Minimum direct gaps for a set of crystals that contain oxygen

We calculated the minimum direct gaps of 15 crystals that contain oxygen. The method was rev-vdW-DF2, and the program was VASP 6.6.1. We did not relax the structures again. They had been relaxed with HSE06 before. The calculations do not give the mean atomic mass. We obtain it from the formula.

| crystal | structure | minimum direct gap (eV) | mean atomic mass (u) |
|---|---|---|---|
| YBiSeO2 | Cmcm | 1.93 | 81.77 |
| HfZn2SnO6 | R3 | 2.67 | 52.40 |
| LaAlO3 | R-3c | 4.06 | 42.78 |
| SnO2 | rutile | 1.11 | 50.24 |
| HfSiO4 | I4_1/amd | 5.80 | 45.10 |
| BiVO4 | I4_1/amd | 2.69 | 53.99 |
| SrTiO3 | I4/mcm | 1.85 | 36.70 |
| LaLuAl2O6 | P4/mmm | 3.46 | 46.38 |
| LuYAl2O6 | P4/mmm | 3.23 | 41.38 |
| GaHO2 | Pnma | 3.69 | 25.68 |
| Ba2LaTaO6 | C2/m | 3.76 | 69.05 |
| TiZn2SnO6 | R3 | 2.81 | 39.33 |
| Zn2GeSnO6 | R3 | 2.09 | 41.81 |
| Cd2SnO4 | Pbam | 0.58 | 58.22 |
| LuAl2BiO6 | P4/mmm | 3.16 | 53.39 |

No clear pattern connects the minimum direct gap with the mean atomic mass in this table. The minimum direct gap is largest for HfSiO4 (5.80 eV) and smallest for Cd2SnO4 (0.58 eV). Of the crystals here, 5 contain tin. For them the mean minimum direct gap is 1.85 eV, against 3.36 eV for the others.